### Volume per atom, density of states near the Fermi level, density and formation energy for crystals that contain iridium

Listed below are 15 crystals that contain iridium with their volume per atom, density of states near the Fermi level, density and formation energy, all calculated with PBEsol in the unnamed code.

```
crystal               volume per atom (Å³)  DOS within 0.2 eV of the Fermi level (states/eV per atom)  density (g/cm³)  formation energy (eV/atom)
Ni2Ir7 (P-31m)                        13.4                                                       1.24            20.17                       0.044
Al3Ir (P6_3/mmc)                      15.3                                                       0.24             7.43                      -0.651
LaIr5 (P6/mmm)                        17.5                                                       1.29            17.41                      -0.218
Co3Ni2Ir (P-3m1)                      11.3                                                       1.30            11.91                       0.080
CoIrW (Imma)                          13.4                                                       1.26            17.94                       0.039
ThAlIr (P-62m)                        20.1                                                       0.59            12.41                      -0.926
IrMo (R-3m)                           14.6                                                       0.79            16.39                      -0.124
NbIrRu2 (P4/mmm)                      14.4                                                       0.91            14.07                      -0.331
ThIr5 (P6/mmm)                        17.3                                                       1.10            19.05                      -0.373
CoNiIrSi6 (Imm2)                      13.5                                                       0.26             6.53                      -0.551
In2Ir (antifluorite)                  21.1                                                       0.49            11.09                      -0.143
In3Ir2 (P-3m1)                        19.2                                                       0.59            12.62                      -0.111
NiIrW2 (Pmmm)                         13.9                                                       0.70            18.44                      -0.119
ThCdIr (P-62m)                        21.7                                                       0.73            13.69                      -0.571
Co3Rh2Ir (Cm)                         12.2                                                       1.33            13.03                       0.050
```

Co3Ni2Ir has the highest formation energy in the table, at 0.080 eV/atom, and ThAlIr the lowest, at -0.926 eV/atom. Crystals with a larger volume per atom mostly have a lower formation energy, though there are exceptions.

In3Ir2 and CoNiIrSi6 run against this tendency: In3Ir2 has the larger volume per atom of the two (19.2 Å³ against 13.5 Å³), yet its formation energy is higher (-0.111 eV/atom against -0.551 eV/atom). Also against the trend: In2Ir has a larger volume per atom than Al3Ir (21.1 Å³ vs. 15.3 Å³) but a higher formation energy (-0.143 eV/atom vs. -0.651 eV/atom). For Ni2Ir7 and CoNiIrSi6, the volume per atom hardly differs (13.4 Å³ against 13.5 Å³), while the formation energy does (0.044 eV/atom against -0.551 eV/atom).